Band gap and volume per atom for crystals of space group I-42m

Below are the band gap and volume per atom of 7 crystals of space group I-42m. These were computed, not measured. We used MN15 as run in VASP.

```
crystal     band gap (eV)  volume per atom (Å³)
Cu2HgGeTe4          1.632                28.481
AlCd2AgSe4          3.076                26.343
MgCu2GeTe4          2.372                28.475
AlCd2AuSe4          2.547                26.127
LiAlCd2Se4          3.819                25.688
ZnCu2GeTe4          1.879                27.303
CdCu2GeTe4          2.013                28.526
```

Of all the crystals, LiAlCd2Se4 reached the largest band gap: 3.819 eV. Cu2HgGeTe4 had the smallest band gap: 1.632 eV. We saw a tendency in the table. Where the band gap was larger, the volume per atom was mostly smaller. An exception appeared with AlCd2AgSe4. Its band gap of 3.076 eV exceeded the 2.547 eV of AlCd2AuSe4. Its volume per atom of 26.343 Å³ was nonetheless larger than that of AlCd2AuSe4, which was 26.127 Å³. Among the crystals that contain selenium, 3 in all, the band gap averaged 3.147 eV. The remaining crystals averaged 1.974 eV.

A calculation of this kind says nothing on whether a crystal can be made. Some of these are known only on paper.